Listed here are 13 crystals that contain hafnium together with their maximum atomic spin moment and mean nearest-neighbour distance, as calculated in VASP at the PBEsol level. The mean atomic mass given for each crystal follows from its formula alone.

```
crystal     structure  max. spin moment of an atom (μB)  mean atomic mass (u)  mean nearest-neighbour distance (Å)
ZrHf2VN4         Cmmm                              1.02                    69                               2.1888
HfV3Se8            P1                              1.24                    80                               2.4938
Hf2Ti2N3          R3m                              0.13                    71                               2.1500
HfTi2MoO8        Imm2                              1.34                    42                               1.9688
HfTiV2O8         Immm                              0.96                    38                               1.9393
LiHf2FeO6        Amm2                              3.90                    52                               1.9466
CaHfFe4         F-43m                              1.58                    74                               2.5926
CaHfNi10       P6/mmm                              0.30                    67                               2.4303
Hf2Nb2CrN5        R3m                              2.10                    66                               2.1650
HfV3O8           C222                              1.08                    38                               1.9105
HfTi2VO8         P422                              1.03                    38                               1.9119
HfTi2VO8         Cmm2                              0.88                    38                               1.9407
HfTi2WO8           P2                              0.67                    49                               1.9598
```

The mean nearest-neighbour distance and the maximum atomic spin moment do not appear to be related in any consistent way here. A similar mean nearest-neighbour distance does not guarantee a similar maximum atomic spin moment: Hf2Ti2N3 and Hf2Nb2CrN5 have a mean nearest-neighbour distance of 2.1500 Å and 2.1650 Å, but a maximum atomic spin moment of 0.13 μB and 2.10 μB. The maximum atomic spin moment ranges from 0.13 μB for Hf2Ti2N3 to 3.90 μB for LiHf2FeO6.